Overview of maximum atomic spin moment, bulk modulus and longitudinal speed of sound in crystals of two elements

The table below lists the maximum atomic spin moment, bulk modulus and longitudinal speed of sound of 12 crystals of two elements, all calculated with PBEsol in the unnamed plane-wave code.

```
crystal,structure,max. spin moment of an atom (μB),bulk modulus (GPa),longitudinal speed of sound (km/s)
MnPt3,Cu3Au type,3.7,250,4.614
CoPt3,Cu3Au type,1.9,266,4.620
Co5B2,C2/c,1.2,273,6.929
LiGd,CsCl type,7.2,27,3.008
Mn5B2,C2/c,1.0,272,7.398
Fe3Si,Pm-3n,2.0,200,6.754
Fe3Co5,I4/mmm,2.5,207,5.932
GdAg,CsCl type,7.0,68,3.310
AlNi3,Cu3Au type,0.3,204,6.549
AlFe7,I4/mmm,2.3,166,6.118
Ti3Ag5,Amm2,1.0,124,4.491
Ni4N,Pm-3m,0.7,236,6.312
```

On the whole, bulk modulus and longitudinal speed of sound rise together here: a higher bulk modulus usually comes with a higher longitudinal speed of sound. The trend does not hold for CoPt3 and Fe3Si. CoPt3 has a higher bulk modulus than Fe3Si (266 GPa and 200 GPa). Its longitudinal speed of sound of 4.620 km/s is still lower than the 6.754 km/s of Fe3Si. MnPt3 and AlNi3 also go against the tendency: MnPt3 has the higher bulk modulus of the two (250 GPa against 204 GPa), yet its longitudinal speed of sound is lower (4.614 km/s against 6.549 km/s). The longitudinal speed of sound spans from 3.008 km/s for LiGd up to 7.398 km/s for Mn5B2.